**Lattice parameter a and density of states near the Fermi level of crystals of space group Im-3m**

The table lists the lattice parameter a and density of states near the Fermi level of 13 crystals of space group Im-3m, calculated with PBEsol in VASP 6.6.1.

| crystal | a (Å) | DOS within 0.2 eV of the Fermi level (states/eV per atom) |
|---|---|---|
| Ga4FeIr3 | 5.97 | 0.228 |
| Fe5Co3 | 5.60 | 0.492 |
| MnGa4Ir3 | 5.99 | 0.528 |
| TiMo7 | 6.25 | 0.536 |
| WMo7 | 6.27 | 0.553 |
| Ga4NiIr3 | 5.99 | 0.561 |
| Ti3Fe5 | 5.75 | 0.665 |
| FeMo7 | 6.19 | 0.684 |
| Fe7Co | 5.59 | 0.849 |
| Ti3AlCo4 | 5.82 | 0.888 |
| Ti3Ni5 | 5.80 | 1.168 |
| Ti3AlRh4 | 6.10 | 1.190 |
| NiRu7 | 5.98 | 2.104 |

The density of states near the Fermi level ranges from 0.228 states/eV per atom for Ga4FeIr3 to 2.104 states/eV per atom for NiRu7. Comparing the lattice parameter a with the density of states near the Fermi level does not reveal any clear pattern here. Similar lattice parameter a does not mean similar density of states near the Fermi level. For Ga4FeIr3 and NiRu7 the lattice parameter a is 5.97 Å and 5.98 Å, the density of states near the Fermi level 0.228 states/eV per atom and 2.104 states/eV per atom. Averaged over the 3 crystals that contain nickel, the density of states near the Fermi level is 1.278 states/eV per atom, compared with 0.661 states/eV per atom for the rest.